# Computed lattice parameter a, formation energy, lattice parameter b and band gap for crystals of space group I2_12_12_1 that contain arsenic

What follows is a table of 12 crystals of space group I2_12_12_1 that contain arsenic with their lattice parameter a, formation energy, lattice parameter b and band gap, each value calculated with r2SCAN in VASP.

| crystal | a (Å) | formation energy (eV/atom) | b (Å) | band gap (eV) |
|---|---|---|---|---|
| MgSnAsP | 5.9491 | -0.4131 | 6.02 | 1.4 |
| ZnGeAsP | 5.5352 | -0.2527 | 5.57 | 1.2 |
| AlGaAsP | 5.5685 | -0.5833 | 5.57 | 1.8 |
| CdAsP | 4.5999 | -0.1412 | 7.62 | 0.8 |
| CdSnAsP | 6.0011 | -0.1820 | 6.06 | 0.4 |
| ZnSnSbAs | 6.0843 | -0.1595 | 6.09 | 0.0 |
| ZnPbSbAs | 6.1642 | -0.0594 | 6.17 | 0.0 |
| ZnSiSbAs | 5.8116 | -0.1128 | 5.87 | 0.7 |
| Ga3CuAsPTe2 | 5.7587 | -0.3902 | 5.76 | 0.5 |
| HgSiSbAs | 6.0839 | 0.0614 | 6.19 | 0.0 |
| MgGeAsP | 5.8109 | -0.3782 | 5.89 | 1.6 |
| MgSiSbAs | 6.0740 | -0.2381 | 6.22 | 1.0 |

Of all the crystals in the table, HgSiSbAs has the highest formation energy, at 0.0614 eV/atom, while AlGaAsP has the lowest, at -0.5833 eV/atom. The band gap tends to move opposite to the formation energy, in the sense that crystals whose formation energy is higher mostly have a smaller band gap.

An example that does not follow the pattern is MgSiSbAs, whose formation energy of -0.2381 eV/atom exceeds the -0.3902 eV/atom of Ga3CuAsPTe2, while the band gap of MgSiSbAs (1.0 eV) is larger than that of Ga3CuAsPTe2 (0.5 eV). The 7 crystals that contain phosphorus have a mean formation energy of -0.3344 eV/atom, while the others average -0.1017 eV/atom.